Here you find 17 crystals of space group R3m that contain carbon. For each of them, the elastic constant C44, Debye temperature and minimum optical phonon frequency were calculated with PET-MAD-S 1.6 in UPET, and the table shows the results.

| crystal | C44 (GPa) | elastic Debye temperature (K) | min. optical phonon at Γ (cm⁻¹) |
|---|---|---|---|
| Zr3HfCN3 | 167.6 | 582.9 | 95 |
| NbSi4C5 | 87.2 | 850.2 | 102 |
| TiTa3C3 | 112.6 | 479.3 | 75 |
| Ge4Sn2Pb3C | 20.9 | 200.3 | 25 |
| RuWC | 133.2 | 437.9 | 153 |
| HfTa2MoC4 | 203.9 | 505.9 | 79 |
| Ta2NbWC4 | 204.7 | 496.7 | 65 |
| NbSi3C4 | 87.9 | 815.8 | 115 |
| TiAlWC | 85.2 | 463.2 | 160 |
| HfVCN | 183.6 | 602.0 | 156 |
| NbAlC | 101.1 | 555.1 | 266 |
| MgSnTeC | 12.7 | 241.0 | 95 |
| Ti4TaC2N3 | 189.0 | 718.7 | 98 |
| Si9C | 58.7 | 628.2 | 89 |
| TiMoCN | 167.2 | 660.2 | 156 |
| NbMoSiC | 105.9 | 488.7 | 184 |
| Ti4WC2N3 | 172.1 | 681.2 | 76 |

No clear connection between the minimum optical phonon frequency and the Debye temperature can be seen in this table. With 266 cm⁻¹, the minimum optical phonon frequency of NbAlC is the highest in this table. The minimum optical phonon frequency of Ge4Sn2Pb3C, 25 cm⁻¹, is the lowest.